**Results for crystals that contain silicon, minimum direct gaps**

Below are the minimum direct gaps for 9 crystals that contain silicon, calculated with LDA as implemented in GPAW. Before these calculations, all structures had been relaxed with PBEsol. The mean atomic mass does not depend on the calculations at all, as it is fixed by the formula.

| crystal | minimum direct gap (eV) | mean atomic mass (u) |
|---|---|---|
| Si4GeSn (P-1) | 0.826 | 51 |
| NaAlSi (half-Heusler) | 1.071 | 26 |
| KAlSiO4 (P31c) | 4.389 | 23 |
| RuSi (P2_13) | 0.306 | 65 |
| TiSiO4 (Pmc2_1) | 3.709 | 23 |
| SiGeO4 (Pmmm) | 2.889 | 27 |
| Si3N4 (P31c) | 4.650 | 20 |
| Si2Sn (I-4m2) | 0.249 | 58 |
| HfSi3O8 (Fmm2) | 4.784 | 33 |

- As a rough rule in this table, the minimum direct gap is smaller for crystals whose mean atomic mass is higher, although not every pair follows it.
- The trend breaks for HfSi3O8 relative to TiSiO4, where a higher mean atomic mass (33 u rather than 23 u) comes with a minimum direct gap that is larger, namely 4.784 eV rather than 3.709 eV.
- HfSi3O8 has the largest minimum direct gap in the table at 4.784 eV, while Si2Sn has the smallest at 0.249 eV.